## Calculated band gaps of crystals of space group Pmm2 that contain oxygen

For 11 crystals of space group Pmm2 that contain oxygen, we calculated the band gaps with PBE, using CP2K. The results are collected in the table below. Prior to these calculations, the structures were relaxed with PBEsol. Unlike the other columns, the mean atomic mass is fixed by the formula and was not calculated.

```
crystal    band gap (eV)  mean atomic mass (u)
Zr2NbGeO8           0.00                    40
Hf2WGeO8            0.00                    62
Sn4TeO7             0.00                    60
NbSn2SbO6           0.00                    55
Hf2TiVO8            0.00                    49
Ba2NbBiO6           1.24                    67
Sr2NbBiO6           1.28                    57
Ca2NbBiO6           1.44                    48
ZrTiSi2O8           2.83                    27
NaScHf2O6           3.03                    52
CaHf2PbO6           3.40                    70
```

Sorting the crystals by mean atomic mass does not bring any clear order into their band gaps. The band gap falls steadily through the series Ca2NbBiO6 1.44 eV, Sr2NbBiO6 1.28 eV, Ba2NbBiO6 1.24 eV, in which one element moves down its group.